Calculations with GFN1-xTB in tblite gave the maximum zone-centre phonon frequency without LO shift, elastic constant C33 and Debye temperature of 6 crystals of three elements, which are listed in the table.

```
crystal,structure,"max. phonon at Γ, no LO shift (cm⁻¹)",C33 (GPa),elastic Debye temperature (K)
Al5As4P,R3m,418.24,122.67,343
In3As2P,P3m1,331.84,90.67,197
AgW3S3,P6_3/m,350.50,455.25,213
VGa3O7,R3m,787.13,172.45,337
AlGa4As5,R3m,332.31,105.91,286
Ag2ICl,R-3m,162.54,55.32,162
```

Where the maximum zone-centre phonon frequency without LO shift was higher, the elastic constant C33 was usually higher too. An exception appeared between Al5As4P and AgW3S3. The maximum zone-centre phonon frequency without LO shift was 418.24 cm⁻¹ for Al5As4P and 350.50 cm⁻¹ for AgW3S3, but the elastic constant C33 was 122.67 GPa and 455.25 GPa, so the elastic constant C33 of Al5As4P was lower. AgW3S3 had the highest elastic constant C33, at 455.25 GPa, and Ag2ICl the lowest, at 55.32 GPa. The 3 crystals that contain arsenic had a mean elastic constant C33 of 106.42 GPa. The others had a mean of 227.67 GPa.